The table lists the density and longitudinal speed of sound of 10 crystals of space group Pmm2, calculated with PET-OMat-S in UPET. The column of mean atomic mass is derived from the formula rather than calculated.

| crystal | mean atomic mass (u) | density (g/cm³) | longitudinal speed of sound (km/s) |
|---|---|---|---|
| Al4SbAs2P | 51.31 | 3.497 | 5.739 |
| In3AsP2 | 80.22 | 4.848 | 4.386 |
| In4SbAsP2 | 89.74 | 5.034 | 4.045 |
| Ti3TaSi4 | 54.61 | 5.954 | 6.444 |
| Mn2Fe3Ni3 | 56.69 | 8.501 | 5.033 |
| Fe2Co2Ni3Pd | 64.01 | 9.155 | 4.928 |
| Ni3Cu3Sb2 | 76.28 | 9.249 | 4.440 |
| Hf3Nb5N8 | 69.50 | 10.316 | 6.992 |
| ZnNiCuPt | 95.67 | 12.205 | 4.383 |
| FeCoNiPt | 92.14 | 12.338 | 4.703 |

Of the crystals listed, Hf3Nb5N8 has the highest longitudinal speed of sound, at 6.992 km/s, and In4SbAsP2 the lowest longitudinal speed of sound, at 4.045 km/s. On the whole, the longitudinal speed of sound falls as the mean atomic mass rises, though not in every case. A counterexample is Hf3Nb5N8, whose mean atomic mass of 69.50 u is higher than the 51.31 u of Al4SbAs2P, while its longitudinal speed of sound, 6.992 km/s, is higher than the 5.739 km/s found for Al4SbAs2P.